None of the values below were measured. The minimum direct gap and formation energy of these 8 crystals that contain rubidium were calculated with SCAN in VASP 6.6.1. Of all the numbers in the table, only the mean atomic mass is fixed by the formula instead of calculated.

```
crystal           minimum direct gap (eV)  mean atomic mass (u)  formation energy (eV/atom)
Cs3RbI4 (Im-3m)                     4.139                   124                       −1.86
Cs3RbCl4 (Im-3m)                    5.728                    78                       −2.23
Rb2PtF6 (P-3m1)                     3.311                    53                       −2.42
RbLiSe (P4/nmm)                     3.012                    57                       −1.38
RbLuAsI (R3m)                       2.480                   116                       −1.36
Cs3RbF4 (Im-3m)                     6.931                    70                       −2.81
Rb2PbCl6 (Fm-3m)                    1.350                    66                       −1.54
Cs3RbBr4 (Im-3m)                    4.919                   100                       −2.09
```

Cs3RbF4 tops the list for minimum direct gap with 6.931 eV, while Rb2PbCl6 comes last with 1.350 eV. By and large, the higher the formation energy, the smaller the minimum direct gap. Cs3RbBr4 and Rb2PtF6 go against this tendency. Cs3RbBr4 has the higher formation energy (−2.09 eV/atom against −2.42 eV/atom), yet its minimum direct gap is larger than that of Rb2PtF6: 4.919 eV compared with 3.311 eV.